This table collects 10 crystals of space group P6_3/mmc together with their formation energy, density and volume per atom. The values come from calculations with MACE-MPA-0, run in MACE. One column is different from the rest: the mean atomic mass follows from the formula and is not a calculated result.

\begin{tabular}{lrrrr}
\hline
crystal & formation energy (eV/atom) & density (g/cm³) & volume per atom (Å³) & mean atomic mass (u) \\
\hline
SrTl2 & -0.3449 & 8.543 & 32.163 & 165.46 \\
PdIrGe & -0.0927 & 14.019 & 14.659 & 123.76 \\
InSiPb & 0.3650 & 7.611 & 25.461 & 116.70 \\
BaTiTe3 & -1.1115 & 5.924 & 31.841 & 113.60 \\
Zr3Hf & -0.0005 & 8.097 & 23.184 & 113.04 \\
Ba3SrTa2O9 & -3.1286 & 6.497 & 17.133 & 67.03 \\
CrWN2 & -0.3842 & 11.708 & 9.355 & 65.96 \\
Fe2Si & -0.3085 & 6.939 & 11.150 & 46.59 \\
Ti2GeC & -0.8480 & 5.599 & 13.374 & 45.09 \\
LiBC & -0.4229 & 2.147 & 7.672 & 9.92 \\
\hline
\end{tabular}

- Of all the crystals in the table, PdIrGe has the highest density, 14.019 g/cm³, and LiBC has the lowest, 2.147 g/cm³.
- There is a tendency here: a higher density usually goes along with a higher mean atomic mass.
- Here is one case that does not fit: the density is 11.708 g/cm³ for CrWN2 and 7.611 g/cm³ for InSiPb, while the mean atomic mass is 65.96 u for CrWN2 and 116.70 u for InSiPb, so CrWN2 has the lower mean atomic mass of the two.
- Why is InSiPb the less dense of the two, even though its atoms are heavier? Each atom takes up more room: 25.461 Å³ against 9.355 Å³ for CrWN2. Density is the mean atomic mass divided by the volume per atom, so the extra room more than makes up for the extra mass.
- Likewise, Fe2Si has a higher density than BaTiTe3 (6.939 g/cm³ and 5.924 g/cm³), and still its mean atomic mass (46.59 u) is lower than that of BaTiTe3 (113.60 u).
- Although its atoms are heavier, BaTiTe3 is less dense than Fe2Si. The reason is the volume per atom: 31.841 Å³ for BaTiTe3 against 11.150 Å³ for Fe2Si. Since density is mean atomic mass over volume per atom, that is all there is to it.